**Calculated values for crystals of space group I-42m that contain selenium: lattice parameter a, band gap and formation energy**

Here we turn to 8 crystals of space group I-42m that contain selenium. Their lattice parameter a, band gap and formation energy, as listed in the table, come from calculations with LDA performed in CP2K 2026.2.

| crystal | a (Å) | band gap (eV) | formation energy (eV/atom) |
|---|---|---|---|
| MgAg2SiSe4 | 5.754 | 0.59 | -0.4404 |
| MgCu2SiSe4 | 5.626 | 0.72 | -0.5063 |
| AlIn3Se4 | 7.864 | 0.00 | -0.5367 |
| Mg2GaAgSe4 | 5.923 | 1.14 | -0.7789 |
| Mg2AlAgSe4 | 5.907 | 1.58 | -0.8801 |
| Cs2GaInSe4 | 8.366 | 1.77 | -0.9249 |
| Rb2GaInSe4 | 8.074 | 1.86 | -0.9270 |
| K2GaInSe4 | 7.825 | 1.83 | -0.9376 |

Of the crystals listed, Cs2GaInSe4 has the largest lattice parameter a, at 8.366 Å, and MgCu2SiSe4 the smallest, at 5.626 Å. Broadly speaking, lattice parameter a and formation energy move in opposite directions: the crystals whose lattice parameter a is larger mostly show a lower formation energy. The tendency is not without exceptions. Thus AlIn3Se4 has a larger lattice parameter a than Mg2AlAgSe4 (7.864 Å against 5.907 Å), yet its formation energy is higher: -0.5367 eV/atom compared with -0.8801 eV/atom. A further exception is provided by Cs2GaInSe4 and K2GaInSe4. Although Cs2GaInSe4 has the larger lattice parameter a (8.366 Å against 7.825 Å), its formation energy is higher than that of K2GaInSe4 (-0.9249 eV/atom against -0.9376 eV/atom). Averaged over the 4 crystals that contain indium, the lattice parameter a is 8.032 Å, whereas the others average 5.803 Å. Between AlIn3Se4 and K2GaInSe4, the lattice parameter a hardly differs (7.864 Å compared with 7.825 Å), while the formation energy differs markedly (-0.5367 eV/atom compared with -0.9376 eV/atom).